Using VASP at the rev-vdW-DF2 level, we calculated the lattice parameter b, density and mean nearest-neighbour distance of 13 crystals of space group P2/m. The results are tabulated below.

| crystal | b (Å) | density (g/cm³) | mean nearest-neighbour distance (Å) |
|---|---|---|---|
| Ti2TaReS8 | 3.3056 | 5.27 | 2.421 |
| ReSnSe2S2 | 3.3187 | 6.78 | 2.478 |
| MnSeS | 3.3457 | 4.97 | 2.365 |
| CrPtS4 | 3.4983 | 5.94 | 2.369 |
| PtWTe2Se2 | 3.5665 | 9.04 | 2.613 |
| TaPtSe4 | 3.6498 | 8.48 | 2.567 |
| TiSnSe4 | 3.6597 | 5.53 | 2.608 |
| Pt2Se3S | 3.7287 | 9.05 | 2.482 |
| HfSnSe4 | 3.7678 | 6.56 | 2.695 |
| ZrSnSe4 | 3.7932 | 5.61 | 2.711 |
| TiSnTe4 | 3.8764 | 6.28 | 2.809 |
| FeSbTe4 | 3.9272 | 7.14 | 2.651 |
| MgCdSn2Se4 | 4.1287 | 5.77 | 2.859 |

The lattice parameter b and the mean nearest-neighbour distance broadly move together: crystals with a larger lattice parameter b mostly show a larger mean nearest-neighbour distance. Compare Pt2Se3S with PtWTe2Se2: the former has the larger lattice parameter b, at 3.7287 Å against 3.5665 Å, but its mean nearest-neighbour distance of 2.482 Å is smaller than the 2.613 Å of PtWTe2Se2. Along TiSnSe4 3.6597 Å, ZrSnSe4 3.7932 Å, HfSnSe4 3.7678 Å, in which a single element is replaced by the next one down its group, the lattice parameter b rises at some steps and falls at others.